## Defect formation energy and outward shift of the neighbours across point defects in crystals that contain titanium

Below you'll find 13 point defects in crystals that contain titanium with their defect formation energy and outward shift of the neighbours. These are calculated values. The method was PET-OMAD-S, run in UPET.

```
crystal      crystal structure                                               defect  defect formation energy (eV)  mean outward shift of neighbours (Å)
ZrHf3Ti2N6                C2/m    Ti-on-Hf antisite (site 1 of 2), cell of 24 atoms                         0.071                                -0.029
ZrTi2N3                  P-3m1                  Zr-on-Ti antisite, cell of 24 atoms                         0.255                                 0.062
TiFe4Si3                P4/mmm                  Si-on-Ti antisite, cell of 32 atoms                         0.784                                -0.047
TiSb2                   I4/mcm                  Sb-on-Ti antisite, cell of 24 atoms                         1.395                                 0.100
TiO2                  P6_3/mmc            O vacancy (site 2 of 2), cell of 35 atoms                         1.458                                -0.133
TiAu                    P4/nmm                  Ti-on-Au antisite, cell of 32 atoms                         2.060                                -0.009
Ti4Al7Pt                  Pmmm           Al vacancy (site 2 of 5), cell of 23 atoms                         2.106                                -0.002
TiTaAl6                   Cmmm                  Al-on-Ti antisite, cell of 32 atoms                         2.275                                 0.038
Hf2Ti3N5                I4/mmm  N vacancy (next to 1 Hf and 5 Ti), cell of 49 atoms                         2.779                                 0.062
Ti2NiPtSi2              Pmn2_1                         Pt vacancy, cell of 23 atoms                         2.872                                -0.071
TiTa2Si4Ge2                 C2                         Ta vacancy, cell of 26 atoms                         3.402                                -0.057
HfTiSi4                   F222                  Si-on-Ti antisite, cell of 36 atoms                         3.625                                 0.099
Zr3TiN4                  Pm-3m                         Zr vacancy, cell of 31 atoms                         3.927                                 0.038
```

Sorting by defect formation energy doesn't bring the outward shift of the neighbours into any clear order. For defect formation energy, the Zr vacancy in Zr3TiN4 is at the top with 3.927 eV. The Ti-on-Hf antisite in ZrHf3Ti2N6 is at the bottom with 0.071 eV.

These are neutral defects. The energies are given for atoms exchanged with the pure elements.